# Selected films with (110) faces: calculated mean nearest-neighbour distance and surface energy

Values of mean nearest-neighbour distance and surface energy are given for 19 films with (110) faces. They were obtained from MACE-MPA-0 calculations run in MACE.

| crystal | crystal structure | film | mean nearest-neighbour distance (Å) | surface energy (J/m²) |
|---|---|---|---|---|
| La3PTe2(110) | I4/mmm | 6.3 Å | 2.98 | 0.423 |
| TiTaAl2(110) | Pmmm | 6.9 Å | 2.75 | 1.731 |
| Mg3Zn2O5(110) | I4/mmm | 8.5 Å | 2.13 | 0.687 |
| TiFe2Sn(110) | Heusler | 6.3 Å | 2.58 | 1.833 |
| LiHg(110) | CsCl type | 9.2 Å | 2.87 | 0.511 |
| TiAl(110) | P4/mmm | 11.9 Å | 2.77 | 1.630 |
| Al2CoRu(110) | P4/mmm | 8.2 Å | 2.49 | 2.134 |
| InP(110) | zinc blende | 10.5 Å | 2.55 | 0.571 |
| NbW4(110) | I4/mmm | 6.7 Å | 2.72 | 3.048 |
| AlPt(110) | CsCl type | 6.5 Å | 2.62 | 0.858 |
| NaBi(110) | P4/mmm | 7.2 Å | 3.39 | 0.297 |
| Mg2As2O7(110) | C2/m | 10.3 Å | 1.77 | 0.445 |
| CdO(110) | rock salt | 6.6 Å | 2.29 | 1.080 |
| NbP(110) | I4_1md | 4.7 Å | 2.48 | 1.748 |
| Li2PtSb(110) | F-43m | 18.0 Å | 2.66 | 0.616 |
| Al4Ni5Cu(110) | P4/mmm | 4.1 Å | 2.44 | 1.647 |
| RuSi(110) | CsCl type | 6.1 Å | 2.51 | 1.806 |
| Cu2P2O7(110) | C2/m | 5.2 Å | 1.61 | 0.332 |
| FeNi2Pt(110) | Imma | 8.5 Å | 2.52 | 1.819 |

No crystal in the table exceeds NbW4(110) in surface energy (3.048 J/m²), and none falls below NaBi(110) (0.297 J/m²). The mean nearest-neighbour distance does not follow the surface energy in any consistent way here.